### Point defects in crystals that contain tin: gap between filled and empty levels, maximum atomic spin moment, change in volume per atom and distance to the site's neighbours

The table lists the gap between filled and empty levels, maximum atomic spin moment, change in volume per atom and distance to the site's neighbours of 13 point defects in crystals that contain tin. All values were calculated with r2SCAN in the unnamed code.

| crystal | crystal structure | defect | gap between filled and empty levels (eV) | max. spin moment of an atom (μB) | change in volume (%) | mean distance to neighbours (Å) |
|---|---|---|---|---|---|---|
| Sn3N4 | P6_3/m | C-doped, cell of 28 atoms | 0.648 | 0.54 | 1.3 | 2.1097 |
| Ti3SnO8 | Immm | 12.5% N | 1.018 | 0.66 | 2.3 | 2.0645 |
| SnO2 | Pbcn | 25% Mn | 1.933 | 2.65 | -6.0 | 1.9204 |
| HfSn3S8 | R-3m | Sb-doped, cell of 48 atoms | 0.287 | 0.23 | 1.7 | 2.8727 |
| Ge2SnO6 | C2/c | Bi-doped, cell of 36 atoms | 0.323 | 0.18 | 1.8 | 2.2466 |
| ZnSnF6 | R-3 | Ga-doped, cell of 32 atoms | 0.000 | 0.11 | -3.7 | 1.9045 |
| Cu2ZnSnS4 | I-42m | Nb-doped, cell of 32 atoms | 0.000 | 0.66 | -0.7 | 2.3640 |
| HfSnO4 | Pmma | 12.5% N | 1.553 | 0.68 | -0.7 | 2.0294 |
| Sr2SnO4 | Cmce | In-doped, cell of 28 atoms | 0.000 | 0.22 | 1.1 | 2.1181 |
| GeSnSeS3 | P1 | As-doped, cell of 36 atoms | 1.143 | 0.34 | -0.2 | 2.5208 |
| SnS2 | Fd-3m | Mo-doped, cell of 48 atoms | 0.459 | 1.45 | -0.3 | 2.4695 |
| ZnSnO3 | R3c | Al-doped, cell of 40 atoms | 0.000 | 0.09 | -2.1 | 1.9566 |
| KSn2Cl5 | I4/mcm | 12.5% In | 0.805 | 0.26 | 0.6 | 2.5645 |

The table shows a trend. Where the maximum atomic spin moment is larger, the gap between filled and empty levels is mostly larger. Mo-doped SnS2 is an exception. Its maximum atomic spin moment is larger than that of As-doped GeSnSeS3 (1.45 μB against 0.34 μB). Yet its gap between filled and empty levels is smaller: 0.459 eV against 1.143 eV. Mean gap between filled and empty levels: 0.000 eV for the 3 crystals that contain zinc, 0.817 eV for the others.